# Calculated ionisation energy, surface energy and electron affinity of films with (110) faces

For 9 films with (110) faces, I ran r2SCAN calculations in VASP 6.6.1 and collected the ionisation energy, surface energy and electron affinity in the table below.

| crystal | crystal structure | film | ionisation energy (eV) | surface energy (J/m²) | electron affinity (eV) |
|---|---|---|---|---|---|
| LiF(110) | rock salt | 10.1 Å | 7.53 | 1.0 | 0.570 |
| ZrTiO4(110) | C2/m | 7.4 Å | 7.39 | 0.8 | 3.671 |
| BN(110) | zinc blende | 7.6 Å | 6.81 | 3.0 | 3.762 |
| TlPbI3(110) | Cmcm | 17.5 Å | 6.20 | 0.2 | 3.499 |
| AlP(110) | zinc blende | 11.6 Å | 5.97 | 1.0 | 4.348 |
| Li2S(110) | antifluorite | 10.1 Å | 5.67 | 0.6 | 1.675 |
| CdGeP2(110) | I-42d | 6.1 Å | 5.58 | 0.7 | 4.740 |
| SrS(110) | rock salt | 8.5 Å | 4.35 | 0.9 | 1.593 |
| NbRuSb(110) | half-Heusler | 8.7 Å | 4.26 | 2.0 | 4.085 |

In this table the electron affinity and the surface energy show no clear relation. The extremes of the surface energy are BN(110) at 3.0 J/m² and TlPbI3(110) at 0.2 J/m².